## Worked example: volume per atom, transverse speed of sound and longitudinal speed of sound of crystals of space group Pm

Here 9 crystals of space group Pm are set out with their volume per atom, transverse speed of sound and longitudinal speed of sound. None of these figures is measured: each was computed with PET-MAD-S 1.6 in UPET.

```
crystal       volume per atom (Å³)  transverse speed of sound (km/s)  longitudinal speed of sound (km/s)
SiC3N4                       7.416                               7.9                                12.7
Si5SnC6                     11.248                               6.2                                10.0
Sc6Al3InN10                 10.513                               5.6                                 9.3
Al2GaIn2B3P8                17.956                               4.1                                 6.9
W2Mo2Si5Ge3                 13.942                               4.2                                 6.6
Ge3Sn3N8                    14.493                               2.9                                 5.5
Ga2In2SbN3                  16.431                               2.5                                 4.8
AlGa7Sb4As4                 25.817                               2.6                                 4.4
In3B5As8                    19.729                               2.2                                 3.5
```

No crystal in the table exceeds the transverse speed of sound of SiC3N4, which is 7.9 km/s, and none falls below that of In3B5As8, which is 2.2 km/s. Crystals with a higher longitudinal speed of sound tend, on the whole, to have a higher transverse speed of sound as well. Compare Al2GaIn2B3P8 with W2Mo2Si5Ge3. The longitudinal speed of sound of Al2GaIn2B3P8 is higher (6.9 km/s against 6.6 km/s), while its transverse speed of sound is lower (4.1 km/s against 4.2 km/s). Averaged over the 3 crystals that contain silicon, the transverse speed of sound comes to 6.1 km/s, compared with 3.3 km/s for the rest.